**Films that contain arsenic and their calculated work function and mean nearest-neighbour distance**

This brief covers 16 films that contain arsenic. Their work function and mean nearest-neighbour distance, as listed in the table, were calculated with PBEsol in VASP.

```
crystal           crystal structure                     film  work function (eV)  mean nearest-neighbour distance (Å)
BAs(110)                zinc blende                    5.1 Å                 5.5                                 2.04
BaCu2AsP(101)                     –    8 Å, P at the surface                 4.4                                 2.48
BiAs(100)                         –  11 Å, As at the surface                 4.3                                 2.70
TaAs2(110)                     C2/m                    6.2 Å                 5.0                                 2.60
NiAs2(001)                     C2/c                    5.2 Å                 4.9                                 2.34
NiRhAs(100)                  P4/nmm                    8.9 Å                 5.0                                 2.35
In5As3N2(110)                     –   11 Å, N at the surface                 4.6                                 2.37
Sn4As3(10-11)                  R-3m                    7.0 Å                 4.4                                 2.74
MgSnAs2(11-20)                  R3m                    6.4 Å                 5.0                                 2.56
Fe2As(001)                   P4/nmm                   17.3 Å                 3.9                                 2.38
SnAs(110)                 rock salt                    4.0 Å                 5.0                                 2.70
Nb3Si3SnAs2(100)                  –  10 Å, Sn at the surface                 4.5                                 2.58
In2AgAsSe2(100)               I-4m2                    8.5 Å                 4.7                                 2.58
LiFeAs(100)                  P4/nmm                    5.6 Å                 4.0                                 2.39
CaPd2GeAs(100)                    –   9 Å, Ge at the surface                 4.2                                 2.59
MoAs2(100)                     C2/m                   15.8 Å                 4.5                                 2.54
```

The largest work function in the table belongs to BAs(110) (5.5 eV). The smallest belongs to Fe2As(001) (3.9 eV). Within this set, the mean nearest-neighbour distance shows no consistent dependence on the work function.